## Crystals of three elements: formation energies

We ran PBEsol in SIESTA on 11 crystals of three elements. What came out is the formation energies you see in the table. Don't count the mean atomic mass as a result. It comes from the formula alone.

| crystal | mean atomic mass (u) | formation energy (eV/atom) |
|---|---|---|
| ZnGa4Au (Pmn2_1) | 90.21 | -0.0907 |
| HfNbN2 (P6_3/mmc) | 74.85 | -1.7927 |
| Ni6As2P (P-6) | 59.22 | -0.3062 |
| ZrSn2O (Cmmm) | 86.16 | -0.7263 |
| ZnAg2Sn (Heusler) | 99.96 | 0.0711 |
| RbNbS3 (Amm2) | 54.91 | -1.2132 |
| LiRuSn4 (I4/mcm) | 97.14 | -0.2859 |
| Ti2Al3Rh (Pmm2) | 46.60 | -0.5535 |
| CuAu5Sn6 (C2/m) | 146.72 | -0.0948 |
| Y2SeC (R-3m) | 67.20 | -1.3092 |
| Ga4Sb3P (P-43m) | 84.39 | -0.1448 |

Which crystal has the highest formation energy? That's ZnAg2Sn, at 0.0711 eV/atom. The lowest belongs to HfNbN2, at -1.7927 eV/atom. Now compare the mean atomic mass with the formation energy. A higher mean atomic mass mostly comes with a higher formation energy. But look at HfNbN2 and Ti2Al3Rh. HfNbN2 has the higher mean atomic mass, 74.85 u against 46.60 u. Yet its formation energy is lower: -1.7927 eV/atom against -0.5535 eV/atom.